Each row is one of 7 crystals of space group I4/mmm that contain molybdenum, and the columns give the density of states near the Fermi level, mean nearest-neighbour distance and formation energy. The numbers are calculated, using LDA as implemented in SIESTA 5.4.2.

| crystal | DOS within 0.2 eV of the Fermi level (states/eV per atom) | mean nearest-neighbour distance (Å) | formation energy (eV/atom) |
|---|---|---|---|
| TaW2Mo2 | 0.4 | 2.7121 | -0.0849 |
| Pt3Mo | 0.8 | 2.7173 | -0.3108 |
| Ru2MoSi6 | 0.5 | 2.5071 | -0.4069 |
| Hf2MoSi6 | 0.4 | 2.6220 | -0.4817 |
| W2MoSi6 | 0.1 | 2.5812 | -0.4850 |
| Ta2MoSi6 | 0.2 | 2.6203 | -0.5189 |
| Hf2Mo3N5 | 0.5 | 2.1251 | -1.4471 |

In general, a larger mean nearest-neighbour distance comes with a higher formation energy in this table, with some exceptions. Not every pair fits. For Ta2MoSi6 the mean nearest-neighbour distance is 2.6203 Å and for Ru2MoSi6 it is 2.5071 Å, so Ta2MoSi6 is ahead there. Its formation energy, however, is lower: -0.5189 eV/atom for Ta2MoSi6, -0.4069 eV/atom for Ru2MoSi6. Of all the crystals here, Pt3Mo has the largest mean nearest-neighbour distance, at 2.7173 Å, and Hf2Mo3N5 has the smallest, at 2.1251 Å.